Calculated elastic constant C11, refractive index at 589 nm and refractive index at 193 nm for crystals with the cubic perovskite structure

Calculations with r2SCAN in VASP give the elastic constant C11, refractive index at 589 nm and refractive index at 193 nm of 10 crystals with the cubic perovskite structure. The table collects the results.

| crystal | C11 (GPa) | refractive index at 589 nm | refractive index at 193 nm |
|---|---|---|---|
| YAlO3 | 411.1 | 2.1 | 2.69 |
| HfPbO3 | 363.5 | 2.6 | 2.58 |
| LaGaO3 | 353.2 | 2.2 | 2.55 |
| GdGaO3 | 377.6 | 2.2 | 2.50 |
| MoPbO3 | 332.5 | 1.2 | 2.34 |
| LaAlO3 | 352.6 | 2.1 | 2.18 |
| NbPbO3 | 345.7 | 0.5 | 2.04 |
| GeSiO3 | 356.2 | 2.6 | 2.01 |
| CsCdF3 | 118.5 | 1.6 | 1.85 |
| KCdF3 | 131.8 | 1.5 | 1.72 |

A trend is visible. Crystals with a higher elastic constant C11 mostly show a higher refractive index at 193 nm. Compare GeSiO3 and MoPbO3. The elastic constant C11 of GeSiO3 is higher, at 356.2 GPa against 332.5 GPa. Yet its refractive index at 193 nm is lower: 2.01 against 2.34. A similar elastic constant C11 does not imply a similar refractive index at 193 nm. For LaGaO3 the values are 353.2 GPa and 2.55. For GeSiO3 they are 356.2 GPa and 2.01. The elastic constant C11 reaches its maximum for YAlO3 and its minimum for CsCdF3. The two values are 411.1 GPa and 118.5 GPa.